The table below gives the volume per atom, formation energy and maximum atomic spin moment of 8 crystals of four elements, as calculated with PBE+U in VASP 6.6.1.

| crystal | volume per atom (Å³) | formation energy (eV/atom) | max. spin moment of an atom (μB) |
|---|---|---|---|
| RbNa2Mn2F7 (I4/mmm) | 15.47 | -2.95 | 4.65 |
| Ti2VCoO6 (R3) | 10.76 | -2.81 | 2.67 |
| Ca2FeSbO6 (P2_1/m) | 12.09 | -2.54 | 4.27 |
| CaCr2SnO6 (C2) | 12.28 | -2.42 | 2.98 |
| V2RhSbO6 (P1) | 11.80 | -1.86 | 1.90 |
| Nb2V2Pt4O13 (Imm2) | 16.23 | -1.65 | 1.15 |
| Li5CrAg3O6 (P6_3cm) | 11.84 | -1.57 | 1.99 |
| NaNiNO4 (Pnma) | 12.96 | -1.17 | 1.77 |

- Crystals with a higher formation energy tend, on the whole, to have a smaller maximum atomic spin moment.
- The tendency does not hold for Ca2FeSbO6 and Ti2VCoO6. With a formation energy of -2.54 eV/atom, Ca2FeSbO6 lies above Ti2VCoO6 at -2.81 eV/atom, yet the maximum atomic spin moment of Ca2FeSbO6 is larger, with 4.27 μB against 2.67 μB.
- Of the crystals in the table, NaNiNO4 has the highest formation energy, at -1.17 eV/atom, and RbNa2Mn2F7 the lowest, at -2.95 eV/atom.